For each of 11 crystals of the NiAs type, the table gives lattice parameter a, c-axis phonon-limited resistivity at 300 K and density of states near the Fermi level. Values are results of PBEsol calculations carried out with the unnamed code.

| crystal | a (Å) | c-axis phonon-limited resistivity at 300 K (μΩ cm) | DOS within 0.2 eV of the Fermi level (states/eV per atom) |
|---|---|---|---|
| AlRh | 2.844 | 6.6 | 0.661 |
| TiAl | 2.861 | 61.2 | 1.171 |
| NbN | 2.958 | 13.0 | 0.200 |
| WP | 3.195 | 10.8 | 0.370 |
| LaH | 3.452 | 32.3 | 0.673 |
| CoTe | 3.853 | 20.5 | 0.790 |
| NbRh | 3.883 | 25.9 | 0.778 |
| NiSn | 3.929 | 11.6 | 0.522 |
| IrSn | 3.980 | 17.1 | 0.383 |
| PdSn | 4.074 | 17.6 | 0.455 |
| LaTe | 4.388 | 29.2 | 0.747 |

The highest c-axis phonon-limited resistivity at 300 K in the table belongs to TiAl (61.2 μΩ cm), the lowest to AlRh (6.6 μΩ cm). A higher c-axis phonon-limited resistivity at 300 K mostly goes with a higher density of states near the Fermi level in this set. A counterexample is NbN against AlRh: its c-axis phonon-limited resistivity at 300 K is higher (13.0 μΩ cm against 6.6 μΩ cm), but its density of states near the Fermi level of 0.200 states/eV per atom is lower than the 0.661 states/eV per atom of AlRh. A further exception is LaH. Its c-axis phonon-limited resistivity at 300 K is higher than that of CoTe (32.3 μΩ cm against 20.5 μΩ cm), yet its density of states near the Fermi level is lower (0.673 states/eV per atom against 0.790 states/eV per atom).